**Computed longitudinal speed of sound, Poisson's ratio and bulk modulus across crystals that contain germanium**

Using the unnamed code with r2SCAN, the longitudinal speed of sound, Poisson's ratio and bulk modulus were calculated for 15 crystals that contain germanium, and the table below gives the values.

```
crystal        structure  longitudinal speed of sound (km/s)  Poisson's ratio  bulk modulus (GPa)
ZrHfGe2O8            I-4                                 7.1           0.3103              233.24
RuGe           CsCl type                                 5.6           0.3532              233.12
FeCoRuGe            R-3m                                 6.0           0.3214              224.09
ThGeO4          I4_1/amd                                 5.9           0.3501              168.62
Ti4NiPt3Ge4        P-43m                                 5.3           0.3068              164.30
MgGeN2              P3m1                                 7.6           0.2686              144.23
PdSiGe             I-4m2                                 4.2           0.4695              109.47
Sc2Al4FeGe2       I4/mmm                                 6.5           0.2490              101.86
Ge2N2O            Cmc2_1                                 6.2           0.1934               85.34
ZnGeAs2            I-42d                                 4.9           0.2401               69.89
Cu2HgGeTeSeS2         Cm                                 4.0           0.3311               63.46
Al4GeSb2Se         I-42m                                 5.1           0.2574               57.91
Ge5Sn3             P-43m                                 4.5           0.2257               57.40
GePb4Te5            R-3m                                 3.3           0.2299               43.69
Ca3GeAs            Pm-3m                                 4.8           0.2489               35.33
```

- At one end of the range lies ZrHfGe2O8, with a bulk modulus of 233.24 GPa. At the other lies Ca3GeAs, with 35.33 GPa.
- On the whole, a higher longitudinal speed of sound goes with a higher bulk modulus in this table.
- MgGeN2 and RuGe run against this tendency: the longitudinal speed of sound of MgGeN2 is higher (7.6 km/s against 5.6 km/s), yet its bulk modulus is lower (144.23 GPa against 233.12 GPa).
- Another counterexample is provided by Ge2N2O and Ti4NiPt3Ge4. With 6.2 km/s, Ge2N2O has a higher longitudinal speed of sound than Ti4NiPt3Ge4, which has 5.3 km/s, but the bulk modulus of Ge2N2O, 85.34 GPa, is lower than that of Ti4NiPt3Ge4, 164.30 GPa.